### Computed values of degree of spin polarisation near the Fermi level and density: crystals of four elements

This table contains calculated degree of spin polarisation near the Fermi level and density for 11 crystals of four elements. Method: PBE. Program: VASP 6.6.1. The calculations say nothing about whether all of these crystals can be prepared. Some are purely hypothetical.

```
crystal      structure  degree of spin polarisation (%)  density (g/cm³)
Li2VInO4          P2/m                            100.0              4.9
LaTiAl2O6       P4/mmm                            100.0              5.4
FeCo3Ni3Pt        P4mm                             65.8             10.7
Mn2Fe3Ni4Pt       P4mm                             47.6              9.5
LaFePtGe2        I-4m2                             37.8              9.3
TiNiCuW          F-43m                              9.5             10.6
ScFe2CuS4       P4/mmm                              9.2              4.5
MnFeCoNi          P2/m                              9.1              8.6
SrFeNO2         P4/mmm                              8.2              5.5
CuAgPtIr          P3m1                              1.4             15.4
BaRuSO2         P4/mmm                              0.2              6.1
```

Across the table, the density ranges from 4.5 g/cm³ for ScFe2CuS4 to 15.4 g/cm³ for CuAgPtIr. In this set, the degree of spin polarisation near the Fermi level shows no clear dependence on the density. Splitting the table into the 4 crystals that contain platinum and the rest gives a mean density of 11.2 g/cm³ for the first group and 6.5 g/cm³ for the second. For LaTiAl2O6 and SrFeNO2, the density is 5.4 g/cm³ and 5.5 g/cm³ respectively, nearly the same, whereas the degree of spin polarisation near the Fermi level is 100.0 % and 8.2 %.